Using LDA+U in VASP, we computed the volume per atom and band gap of 12 crystals that contain tungsten. The table summarizes what came out.

```
crystal    structure  volume per atom (Å³)  band gap (eV)
WSnO5           I4mm                 18.44           2.12
WSiO5           I4mm                 14.60           1.55
HfWO5           I4mm                 18.89           1.36
Cu2WSe2S2       Fmm2                 20.98           1.15
TiWO5           I4mm                 17.36           0.77
WTeO6           P4mm                 13.44           0.72
WO3           P6/mmm                 14.90           0.47
W2MoO9          Cmmm                 14.80           0.38
WMo2O9          Cmmm                 14.69           0.31
YbTiWO6         P4mm                 12.33           0.00
WO2         P4_2/mnm                 10.81           0.00
YbWSnO6         P4mm                 13.04           0.00
```

Sorting by volume per atom and by band gap gives broadly similar orders, since crystals with a larger volume per atom tend to have a larger band gap. TiWO5 and WSiO5 go against this tendency. The volume per atom of TiWO5 (17.36 Å³) is larger than that of WSiO5 (14.60 Å³), yet its band gap (0.77 eV) is smaller than the band gap of WSiO5 (1.55 eV). WSiO5 and W2MoO9 have nearly the same volume per atom (14.60 Å³ and 14.80 Å³), but clearly different band gap: 1.55 eV against 0.38 eV.